## Effective hole mass, band gap and effective electron mass of crystals that contain magnesium: calculated values

The table lists the effective hole mass, band gap and effective electron mass of 6 crystals that contain magnesium, calculated with PBE in SIESTA 5.4.2.

```
crystal             hole mass (mₑ)  band gap (eV)  electron mass (mₑ)
MgSiSb2 (Pna2_1)               0.2           0.83               0.081
Mg2Cd2HgSe5 (P3m1)             0.3           0.50               0.087
Mg2Pb2Te3Se (Fmm2)             0.5           0.98               0.447
Mg8TeSeS6 (Cm)                 0.6           1.83               0.232
Mg3CdSe2S2 (P3m1)              0.6           2.18               0.206
Mg4Bi2O9 (P-3c1)               2.8           1.10               0.242
```

The extremes of band gap are 2.18 eV for Mg3CdSe2S2 and 0.50 eV for Mg2Cd2HgSe5. Crystals with a larger band gap mostly have a larger effective hole mass as well. Mg3CdSe2S2 departs from the tendency relative to Mg4Bi2O9: a larger band gap (2.18 eV against 1.10 eV) with a smaller effective hole mass (0.6 mₑ against 2.8 mₑ).

As a rule, PBE band gaps fall short of measured band gaps.